**Calculated band gaps for crystals of space group I-4m2**

This table collects calculated band gaps for 11 crystals of space group I-4m2. The method throughout is PBEsol, and the program is FLEUR. Before these calculations, the structures had been relaxed with another method, r2SCAN. Unlike the other columns, the mean atomic mass was not calculated but simply taken from the formula.

| crystal | mean atomic mass (u) | band gap (eV) |
|---|---|---|
| Hg5TeS4 | 125.88 | 0.00 |
| InSb | 118.29 | 0.00 |
| Ti3NiPt2Ge3 | 90.04 | 0.69 |
| MgGaIn2 | 80.92 | 0.00 |
| In3AsP2 | 80.22 | 0.15 |
| Ga3AsP2 | 57.67 | 1.24 |
| SiGe | 50.36 | 0.00 |
| Al3AsP2 | 36.30 | 1.37 |
| ScNbO4 | 33.64 | 2.06 |
| NbAlO4 | 30.65 | 1.74 |
| B3AsP2 | 28.22 | 0.98 |

The series B3AsP2 0.98 eV, Al3AsP2 1.37 eV, Ga3AsP2 1.24 eV, In3AsP2 0.15 eV replaces one element by the next member of its group at each step. The band gap does not move the same way throughout. Broadly, the mean atomic mass moves against the band gap: a larger band gap mostly goes with a lower mean atomic mass. Compare Ti3NiPt2Ge3 with SiGe: the band gap of Ti3NiPt2Ge3 is larger (0.69 eV against 0.00 eV), while its mean atomic mass is higher (90.04 u against 50.36 u). This runs against the tendency. Comparing Al3AsP2 with B3AsP2 gives one more exception: Al3AsP2 has a larger band gap, 1.37 eV against 0.98 eV, yet a higher mean atomic mass, 36.30 u against 28.22 u. Of the crystals listed, 3 contain indium. Their mean band gap is 0.05 eV, while that of the others is 1.01 eV.